# Surface energy and ionisation energy for a set of films that contain tellurium

We calculated surface energy and ionisation energy for 11 films that contain tellurium with PBEsol. GPAW 26.7.0 was used for all runs. The results are listed below.

| crystal | crystal structure | film | surface energy (J/m²) | ionisation energy (eV) |
|---|---|---|---|---|
| Y2TeO6(10-11) | R-3 | 19.5 Å | 0.8 | 6.007 |
| Cd2HgTe2Se(11-20) | P3m1 | 4.5 Å | 0.2 | 5.344 |
| CdTe(10-10) | wurtzite | 4.0 Å | 0.2 | 5.328 |
| Mg3HgTe2S2(11-20) | P3m1 | 10.8 Å | 0.3 | 5.265 |
| ZnCd2Te3(010) | Imm2 | 13.5 Å | 0.3 | 5.163 |
| Hg2TeSe(11-20) | R3m | 11.2 Å | 0.2 | 4.977 |
| Ge5Te3S2(010) | Cm | 8.0 Å | 0.3 | 4.808 |
| HgPb3Te3Se(010) | Amm2 | 18.2 Å | 0.4 | 4.627 |
| PtTeS(11-20) | P3m1 | 3.8 Å | 0.6 | 4.592 |
| Ge3Sn2Te3Se2(010) | Cm | 4.2 Å | 0.2 | 4.426 |
| SnTe2(001) | Pa-3 | 7.5 Å | 0.1 | 4.334 |

The ionisation energy ranges from 4.334 eV for SnTe2(001) to 6.007 eV for Y2TeO6(10-11). The surface energy does not follow the ionisation energy in any clear way in these data.